### Hydrogen interstitials: gap between filled and empty levels and maximum atomic spin moment

The table lists the gap between filled and empty levels and maximum atomic spin moment of 9 hydrogen interstitials. All values were calculated with PBEsol in GPAW 26.7.0.

\begin{tabular}{lrrrr}
\hline
crystal & crystal structure & defect & gap between filled and empty levels (eV) & max. spin moment of an atom (μB) \\
\hline
ZrMnO3 & R-3 & H interstitial, cell of 41 atoms & 0.595 & 4.277 \\
Fe2Se3O9 & P6\_3/m & H interstitial, cell of 29 atoms & 0.000 & 3.860 \\
VCu3Se4 & P-43m & H interstitial, cell of 33 atoms & 0.000 & 0.710 \\
FeAs2 & Pnnm & H interstitial, cell of 25 atoms & 0.000 & 0.313 \\
MgZnSe2 & P3m1 & H interstitial, cell of 37 atoms & 0.591 & 0.159 \\
MgTe & wurtzite & H interstitial, cell of 37 atoms & 0.519 & 0.157 \\
ZnSe & I-4m2 & H interstitial, +1.2\% biaxial strain in the (001) plane, cell of 33 atoms & 0.000 & 0.155 \\
Y2O3 & P-3m1 & H interstitial, cell of 31 atoms & 0.000 & 0.114 \\
RbH & rock salt & H interstitial, cell of 33 atoms & 0.482 & 0.027 \\
\hline
\end{tabular}

The gap between filled and empty levels does not tell us much about the maximum atomic spin moment in this table. There is no clear pattern. The maximum atomic spin moment is largest for the H interstitial in ZrMnO3, at 4.277 μB. It is smallest for the H interstitial in RbH, at 0.027 μB. The H interstitial in ZrMnO3 and the H interstitial in MgZnSe2 have almost the same gap between filled and empty levels, 0.595 eV and 0.591 eV. But their maximum atomic spin moment is clearly different: 4.277 μB for the H interstitial in ZrMnO3 and 0.159 μB for the H interstitial in MgZnSe2. Taking only the 3 crystals that contain oxygen, the mean maximum atomic spin moment is 2.750 μB. Taking all the others, it is 0.254 μB.